### Ionisation energy and band gap of single layers that contain chlorine

For 16 single layers that contain chlorine, the ionisation energy and band gap were calculated with HSE06@PBE using GPAW, and the results are collected in the table. The crystal structures had been relaxed beforehand with PBE+D3(BJ).

| crystal | ionisation energy (eV) | band gap (eV) |
|---|---|---|
| YCl3 | 9.4 | 6.62 |
| LuYCl6 | 9.3 | 6.69 |
| CaCl2 | 9.2 | 7.56 |
| MgCl2 | 9.2 | 7.43 |
| CaCdCl4 | 9.0 | 5.46 |
| AlCl3 | 8.9 | 7.02 |
| MgCdCl4 | 8.9 | 5.58 |
| ZnCdCl4 | 8.8 | 5.43 |
| LiGaCl4 | 8.7 | 4.57 |
| Cd2HgCl6 | 8.6 | 4.21 |
| BeCl2 | 8.5 | 7.28 |
| BiClO | 8.2 | 3.78 |
| AlAgCl4 | 7.6 | 4.77 |
| Re3S4Cl | 7.2 | 2.21 |
| GaTeCl | 7.0 | 3.05 |
| Al2PCl | 6.4 | 1.24 |

The highest ionisation energy in the table was found for YCl3 (9.4 eV), the lowest ionisation energy for Al2PCl (6.4 eV). Crystals with a higher ionisation energy mostly had a larger band gap as well.

Against this tendency, CaCdCl4 had a higher ionisation energy than BeCl2 (9.0 eV against 8.5 eV) but a band gap that was smaller (5.46 eV against 7.28 eV). With an ionisation energy of 8.6 eV for Cd2HgCl6 and 8.5 eV for BeCl2, the two crystals were close in ionisation energy, yet their band gap came out clearly apart, at 4.21 eV and 7.28 eV.